**Crystals that contain oxygen: computed shear modulus and mean nearest-neighbour distance**

We calculate the shear modulus and mean nearest-neighbour distance of 14 crystals that contain oxygen with MACE-MPA-0, using MACE, and collect the results in the table below.

| crystal | structure | shear modulus (GPa) | mean nearest-neighbour distance (Å) |
|---|---|---|---|
| Al3As2PO12 | C2 | 28 | 1.67 |
| LuGa2InO6 | P-3m1 | 73 | 2.01 |
| Si2CSO | Cc | 41 | 1.79 |
| MgZnGa4O8 | F-43m | 72 | 2.00 |
| ScBO3 | R-3c | 76 | 1.54 |
| BaSrCu2O4 | Amm2 | 35 | 2.08 |
| In2O3 | Pbcn | 67 | 2.17 |
| LiScO2 | P4_12_12 | 18 | 1.98 |
| HfNb3O8 | Pmmm | 72 | 2.06 |
| GdGa2InO6 | Cm | 46 | 1.97 |
| KHf2AlO6 | Amm2 | 25 | 1.98 |
| ScAlGa2O6 | R-3 | 91 | 1.94 |
| CeZr3O8 | Pm-3m | 84 | 2.26 |
| TaNbAl2O8 | Immm | 106 | 1.96 |

The mean nearest-neighbour distance is largest for CeZr3O8, at 2.26 Å, and smallest for ScBO3, at 1.54 Å. Comparing the mean nearest-neighbour distance with the shear modulus, we see no consistent pattern. The mean nearest-neighbour distance barely separates MgZnGa4O8 (2.00 Å) from LiScO2 (1.98 Å), while the shear modulus does: 72 GPa against 18 GPa.